Calculations with r2SCAN in the unnamed plane-wave code gave the volume per atom, c-axis Drude plasma energy and c-axis product of resistivity and mean free path of the 15 crystals that contain titanium in this table. The mean atomic mass needs no calculation of the crystal. The formula gives it.

| crystal | structure | volume per atom (Å³) | c-axis Drude plasma energy (eV) | c-axis product of resistivity and mean free path (×10⁻¹⁶ Ω m²) | mean atomic mass (u) |
|---|---|---|---|---|---|
| TiAl5 | R32 | 15.95 | 4.26 | 17.189 | 30.46 |
| TiO | P-62m | 10.26 | 1.94 | 58.154 | 31.93 |
| TiAl2 | P-3m1 | 16.43 | 4.41 | 10.160 | 33.94 |
| TiAl2Mo | I4/mmm | 15.42 | 5.98 | 8.367 | 49.45 |
| Ti2V2SiGe | P4mm | 14.66 | 2.93 | 19.342 | 49.72 |
| TiNbMoC2 | R3m | 12.16 | 4.19 | 15.134 | 52.15 |
| TiAlRu | I4mm | 14.68 | 2.21 | 39.002 | 58.64 |
| TiCuAg | P3m1 | 15.36 | 3.18 | 14.252 | 73.09 |
| Ti3Cu2W | P4/mmm | 14.90 | 3.67 | 12.819 | 75.76 |
| TiMo2 | CdI2 type | 15.72 | 6.13 | 7.330 | 79.92 |
| TiWN | R3m | 12.07 | 4.86 | 9.269 | 81.90 |
| YTiSn | P4/nmm | 24.11 | 1.87 | 37.464 | 85.16 |
| TiNbRu2 | P4/mmm | 15.04 | 3.89 | 13.795 | 85.73 |
| TiPd2 | I4/mmm | 15.23 | 3.21 | 22.961 | 86.90 |
| TiWGe4 | P4/mmm | 15.41 | 3.73 | 21.281 | 87.04 |

Where the c-axis product of resistivity and mean free path is larger, the c-axis Drude plasma energy tends to be lower. An exception: TiAl5 has a larger c-axis product of resistivity and mean free path than Ti3Cu2W (17.189 ×10⁻¹⁶ Ω m² against 12.819 ×10⁻¹⁶ Ω m²), and still its c-axis Drude plasma energy of 4.26 eV is higher than that of Ti3Cu2W, 3.67 eV. For the 3 crystals that contain molybdenum, the mean c-axis product of resistivity and mean free path is 10.277 ×10⁻¹⁶ Ω m². For the rest it is 22.974 ×10⁻¹⁶ Ω m². TiO has the largest c-axis product of resistivity and mean free path in the table, 58.154 ×10⁻¹⁶ Ω m². TiMo2 has the smallest c-axis product of resistivity and mean free path, 7.330 ×10⁻¹⁶ Ω m².